# Computed degree of spin polarisation near the Fermi level and density of states near the Fermi level of crystals of space group P-3m1

For 12 crystals of space group P-3m1, the degree of spin polarisation near the Fermi level and density of states near the Fermi level given below were calculated with PBEsol using GPAW. The structures used here had first been relaxed with PBE. The mean atomic mass is not a result of the calculations. It follows from the formula.

| crystal | degree of spin polarisation (%) | DOS within 0.2 eV of the Fermi level (states/eV per atom) | mean atomic mass (u) |
|---|---|---|---|
| FePt5 | 1 | 1.3 | 171.9 |
| Fe5Ni | 52 | 1.1 | 56.3 |
| NiCu3Ir2 | 19 | 1.0 | 105.6 |
| Cs2BaTiS4 | 46 | 0.9 | 72.4 |
| CoCu2 | 57 | 0.8 | 62.0 |
| VCrAs2 | 17 | 0.7 | 63.2 |
| NbMnSb2 | 28 | 0.7 | 97.8 |
| NbMnBi2 | 16 | 0.6 | 141.5 |
| MnCuTe2 | 19 | 0.5 | 93.4 |
| Rb4CoAuC4 | 67 | 0.5 | 64.6 |
| CrAuTe2 | 30 | 0.4 | 126.0 |
| CrAuSe2 | 40 | 0.3 | 101.7 |

Rb4CoAuC4 has the highest degree of spin polarisation near the Fermi level in the table, 67 %, and FePt5 the lowest, 1 %. Comparing any two crystals, the one with the higher mean atomic mass usually has the lower degree of spin polarisation near the Fermi level. For CrAuSe2 and VCrAs2, the mean atomic mass is 101.7 u and 63.2 u, and the degree of spin polarisation near the Fermi level is 40 % and 17 %. Here the crystal with the higher mean atomic mass has the higher degree of spin polarisation near the Fermi level, against the tendency. Another exception is CrAuTe2 compared with MnCuTe2. Although CrAuTe2 has the higher mean atomic mass, 126.0 u against 93.4 u for MnCuTe2, it has a higher degree of spin polarisation near the Fermi level: 30 % against 19 %. CoCu2 and VCrAs2 show that a similar mean atomic mass need not mean a similar degree of spin polarisation near the Fermi level. The mean atomic masses are 62.0 u and 63.2 u, the degrees of spin polarisation near the Fermi level 57 % and 17 %. The 3 crystals that contain gold have a mean degree of spin polarisation near the Fermi level of 46 %, the others one of 28 %.